A comparison of mean nearest-neighbour distance and surface energy among films that contain gold

This section collects the mean nearest-neighbour distance and surface energy of 9 films that contain gold. Every value was obtained from EAM calculations carried out in LAMMPS 22 Jul 2025.

```
crystal        crystal structure    film  mean nearest-neighbour distance (Å)  surface energy (J/m²)
AgAu5(100)                  C2/m  21.5 Å                                2.833                    1.0
Ag6Au(11-20)                 R-3   7.6 Å                                2.788                    1.1
Ag2Au(10-11)           CdI2 type   4.8 Å                                2.778                    0.9
Au3Pd(111)            Cu3Au type   7.1 Å                                2.777                    1.1
AgAu(110)                 P4/mmm   6.2 Å                                2.773                    1.0
CuAu2(001)                  C2/c  11.4 Å                                2.653                    1.3
AgAu2Pt3(100)                 C2   4.6 Å                                2.632                    1.3
NiAu(110)                 P4/mmm   8.3 Å                                2.607                    1.3
Ni2AgAu(010)                C2/m   6.9 Å                                2.563                    1.3
```

In these crystals, a larger mean nearest-neighbour distance generally goes along with a lower surface energy. The trend does not hold for every pair. For Ag6Au(11-20) the mean nearest-neighbour distance is 2.788 Å, larger than the 2.773 Å of AgAu(110), but the surface energy of Ag6Au(11-20) is 1.1 J/m², which is higher than the 1.0 J/m² found for AgAu(110). Among all entries, the largest mean nearest-neighbour distance is found for AgAu5(100) and the smallest mean nearest-neighbour distance for Ni2AgAu(010), with values of 2.833 Å and 2.563 Å respectively.